**Table of formation energy, lattice parameter a and density for crystals of space group P3m1 that contain nitrogen**

The table below lists formation energy, lattice parameter a and density for 9 crystals of space group P3m1 that contain nitrogen, all calculated with PET-MAD-S 1.6 in UPET 0.3.1.

| crystal | formation energy (eV/atom) | a (Å) | density (g/cm³) |
|---|---|---|---|
| Ta2WCN2 | -0.87 | 2.9432 | 15.084 |
| VW3CN3 | -0.44 | 2.8510 | 13.774 |
| Nb2WCN2 | -0.89 | 2.9512 | 10.475 |
| V2WCN2 | -0.89 | 2.8052 | 9.735 |
| Zr3WMo2N6 | -0.93 | 3.0175 | 9.041 |
| Ga5InN6 | -0.54 | 3.2397 | 6.290 |
| Ga6PN5 | -0.51 | 3.2629 | 5.710 |
| Al2GaSb2N | 0.00 | 3.9321 | 4.703 |
| TiAlCN | -1.00 | 3.4907 | 3.789 |

A larger lattice parameter a goes, on the whole, with a lower density. Against the trend, Ta2WCN2 combines a larger lattice parameter a than V2WCN2 (2.9432 Å versus 2.8052 Å) with a higher density (15.084 g/cm³ versus 9.735 g/cm³). Al2GaSb2N shows the largest lattice parameter a in the table (3.9321 Å), while V2WCN2 shows the smallest (2.8052 Å).

As with all calculations of this kind, the results do not show whether each crystal can be made, and some exist only on paper.